Computed minimum direct gap, transverse speed of sound and elastic constant C11 of crystals that contain iodine

Each row of the table is one of 7 crystals that contain iodine, and the columns give the minimum direct gap, transverse speed of sound and elastic constant C11. All values come from calculations with PBEsol, run in GPAW.

\begin{tabular}{lrrrr}
\hline
crystal & structure & minimum direct gap (eV) & transverse speed of sound (km/s) & C11 (GPa) \\
\hline
Cs2ZrI6 & Fm-3m & 1.7 & 1.11 & 16.7 \\
AgAuI2 & R3m & 0.2 & 0.98 & 52.0 \\
KTlI2 & P-3m1 & 2.8 & 1.08 & 18.7 \\
CsI & rock salt & 3.9 & 1.08 & 25.0 \\
Cs2PtI6 & Fm-3m & 0.4 & 1.04 & 16.6 \\
SrI2 & fluorite & 3.0 & 1.33 & 53.1 \\
KI & rock salt & 3.9 & 1.39 & 29.8 \\
\hline
\end{tabular}

Looking at the transverse speed of sound and the minimum direct gap side by side, the two tend to rise together. Not every pair follows the trend. Cs2ZrI6, whose transverse speed of sound is higher than that of CsI (1.11 km/s versus 1.08 km/s), has a minimum direct gap of 1.7 eV, which is smaller than the 3.9 eV found for CsI.